For 15 crystals of space group Pnnm, the band gap and volume per atom given below were calculated with PBEsol using the unnamed plane-wave code.

```
crystal  band gap (eV)  volume per atom (Å³)
CaCl2              5.4                 27.35
B                  1.5                  6.89
MgB2C2             1.2                  9.16
Bi2SO2             0.8                 17.39
RuP2               0.5                 14.28
FeP2               0.4                 12.28
OsSb2              0.3                 21.27
FeAs2              0.2                 14.66
Co2C               0.0                  8.78
NiS2               0.0                 14.40
FeSb2              0.0                 19.29
CoTe2              0.0                 20.96
RuSb2              0.0                 21.01
W2C                0.0                 12.29
NiSb2              0.0                 20.64
```

The band gap decreases steadily down the group in the series FeP2 0.4 eV, FeAs2 0.2 eV, FeSb2 0.0 eV. No consistent trend connects the band gap with the volume per atom in this table.